**Crystals that contain zinc compared by volume per atom, minimum optical phonon frequency and refractive index**

The table lists volume per atom, minimum optical phonon frequency and refractive index for 15 crystals that contain zinc, all calculated with PBEsol in VASP.

<table>
<tr><th>crystal</th><th>structure</th><th>volume per atom (Å³)</th><th>min. optical phonon at Γ (cm⁻¹)</th><th>long-wavelength refractive index</th></tr>
<tr><td>Zn2FeH6</td><td>Fm-3m</td><td>6.5</td><td>−409</td><td>2.9</td></tr>
<tr><td>ZnSiO3</td><td>Imm2</td><td>8.8</td><td>107</td><td>2.0</td></tr>
<tr><td>ZnCO3</td><td>R-3c</td><td>9.3</td><td>150</td><td>1.9</td></tr>
<tr><td>Mg7ZnO8</td><td>Cmmm</td><td>9.4</td><td>172</td><td>1.8</td></tr>
<tr><td>ZnCdC2O6</td><td>R-3</td><td>10.4</td><td>119</td><td>1.9</td></tr>
<tr><td>TiZnN2</td><td>P3m1</td><td>10.5</td><td>73</td><td>3.5</td></tr>
<tr><td>CaZnO2</td><td>P-4m2</td><td>13.0</td><td>184</td><td>2.1</td></tr>
<tr><td>ZnBeS2</td><td>I-42d</td><td>16.5</td><td>112</td><td>2.4</td></tr>
<tr><td>LiZnInS2</td><td>I-4m2</td><td>19.6</td><td>−29</td><td>2.9</td></tr>
<tr><td>Zn3CdS4</td><td>Pm</td><td>20.6</td><td>48</td><td>2.5</td></tr>
<tr><td>LiZnPS4</td><td>I-4</td><td>20.8</td><td>79</td><td>2.2</td></tr>
<tr><td>MgZn2SeS2</td><td>Imm2</td><td>21.3</td><td>73</td><td>2.4</td></tr>
<tr><td>MgZn3Se4</td><td>P-4m2</td><td>23.3</td><td>57</td><td>2.6</td></tr>
<tr><td>MgZnCd4S6</td><td>P3m1</td><td>23.5</td><td>26</td><td>2.4</td></tr>
<tr><td>CaZnTeSe</td><td>P3m1</td><td>31.5</td><td>31</td><td>2.5</td></tr>
</table>

A tendency is clear: where the minimum optical phonon frequency is higher, the refractive index is mostly lower. Against the trend, the refractive index of TiZnN2 (3.5) is higher than that of MgZnCd4S6 (2.4), even though the minimum optical phonon frequency of TiZnN2 is higher, 73 cm⁻¹ against 26 cm⁻¹. Reading the table: each phonon frequency listed with a minus sign is imaginary. Where one appears, the structure is not stable as given.